We calculated the band gap, density and mean nearest-neighbour distance of 12 crystals that contain selenium using MS2 as implemented in GPAW 26.7.0. The table below collects the values. Unlike the other columns, the mean atomic mass required no calculation beyond the formula.

| crystal | band gap (eV) | density (g/cm³) | mean atomic mass (u) | mean nearest-neighbour distance (Å) |
|---|---|---|---|---|
| Rb2Se (antifluorite) | 2.3 | 3.20 | 83.3 | 3.4802 |
| RbLaSe2 (R-3m) | 2.5 | 4.66 | 95.6 | 3.1457 |
| Pb3Te2Se (P-3m1) | 0.5 | 8.34 | 159.3 | 3.1437 |
| Sn3Te2Se (P-3m1) | 0.0 | 6.51 | 115.1 | 3.0646 |
| Pb2SeS (Pmn2_1) | 0.3 | 7.93 | 131.4 | 2.9721 |
| Na2Se (antifluorite) | 2.7 | 2.68 | 41.7 | 2.9286 |
| Mn2TeSe (P4/mmm) | 0.0 | 6.00 | 79.1 | 2.7942 |
| RbAuSe (Cmcm) | 2.1 | 6.09 | 120.5 | 2.7852 |
| KAuSe (Cmcm) | 2.1 | 5.88 | 105.0 | 2.7342 |
| KNbSe3 (R3m) | 0.2 | 4.51 | 73.8 | 2.6331 |
| MgSe (wurtzite) | 3.4 | 3.27 | 51.6 | 2.5725 |
| BeSe (zinc blende) | 3.1 | 4.29 | 44.0 | 2.2288 |

Among the 3 crystals that contain tellurium, the band gap averaged 0.2 eV, against 2.1 eV among the rest. Where the band gap was larger, the density was usually lower. A counterexample came from Pb3Te2Se and Mn2TeSe: with 0.5 eV the band gap of Pb3Te2Se was larger than the 0.0 eV of Mn2TeSe, but its density of 8.34 g/cm³ was higher than 6.00 g/cm³. The comparison of RbAuSe with KNbSe3 turned up a further case. The band gap of RbAuSe was larger (2.1 eV versus 0.2 eV), and yet the density of RbAuSe was higher (6.09 g/cm³ versus 4.51 g/cm³).